Record of density of states near the Fermi level and work function for films that contain aluminium

This entry records the density of states near the Fermi level and work function of 7 films that contain aluminium. The values came from PBE+D3 calculations run in CP2K 2026.2. The calculations started from structures already relaxed with PBE.

```
crystal          crystal structure    film  DOS within 0.2 eV of the Fermi level (states/eV per atom)  work function (eV)
Al4Cu(001)                    C2/m   5.9 Å                                                       0.40                4.61
Al2Si(10-10)             CdI2 type  12.3 Å                                                       0.46                4.35
CaAlSi(11-20)                P-6m2  10.5 Å                                                       0.44                4.31
MgAlAg2(110)               Heusler   6.9 Å                                                       0.34                4.25
LiAl3(111)              Cu3Au type  14.0 Å                                                       0.39                4.13
AlAg(100)                     P2/m   3.7 Å                                                       0.30                4.05
Lu2Al2InAs(010)               Amm2   8.4 Å                                                       0.33                3.82
```

In most cases, a crystal with a larger work function also showed a higher density of states near the Fermi level. Al4Cu(001) and Al2Si(10-10) were one exception. Although Al4Cu(001) had the larger work function (4.61 eV, against 4.35 eV for Al2Si(10-10)), its density of states near the Fermi level of 0.40 states/eV per atom was lower than the 0.46 states/eV per atom of Al2Si(10-10).